**Calculated elastic constant C11, bulk modulus and Young's modulus for crystals of space group P4/mmm**

Here we list elastic constant C11, bulk modulus and Young's modulus for 9 crystals of space group P4/mmm. The calculations used SevenNet-0 and were run in SevenNet 0.13.0.

| crystal | C11 (GPa) | bulk modulus (GPa) | Young's modulus (GPa) |
|---|---|---|---|
| NbMoSi4 | 256.36 | 184.6 | 156.87 |
| ZrAl2PbO6 | 311.44 | 198.7 | 250.40 |
| Cs6IBrO2 | 27.45 | 15.8 | 19.35 |
| BaSrRu2O6 | 191.61 | 141.6 | 138.62 |
| Ba3TaSn2O9 | 239.22 | 113.0 | 183.92 |
| La2VAlO6 | 284.95 | 166.5 | 167.15 |
| Sr2TaSnO6 | 284.34 | 132.1 | 179.66 |
| NaCaO2 | 116.94 | 71.7 | 87.35 |
| VRuSi4 | 183.74 | 143.5 | 138.72 |

Crystals with a higher elastic constant C11 mostly have a higher Young's modulus as well. There are exceptions. La2VAlO6 is an exception. Its elastic constant C11 is higher than that of Ba3TaSn2O9 (284.95 GPa against 239.22 GPa). Yet its Young's modulus is lower: 167.15 GPa against 183.92 GPa.